Table lists 7 crystals of space group R3m with elastic constant C12, mean nearest-neighbour distance and elastic constant C13, calculated with MACE-MPA-0 in MACE.

```
crystal,C12 (GPa),mean nearest-neighbour distance (Å),C13 (GPa)
Al2PN,76.62,2.030,67.11
TiCrSiN,79.16,2.146,104.07
MgRh4O8,108.28,2.006,84.98
Ge5Sn4Pb,30.84,2.632,28.60
CoNiSi2Bi2,86.26,2.556,86.19
Ti3NbCo8,150.61,2.495,142.25
HfTaNb2C3,172.03,2.220,152.32
```

The table gives no clear link between mean nearest-neighbour distance and elastic constant C12. Of all entries, Ge5Sn4Pb has the largest mean nearest-neighbour distance and MgRh4O8 the smallest (2.632 Å and 2.006 Å).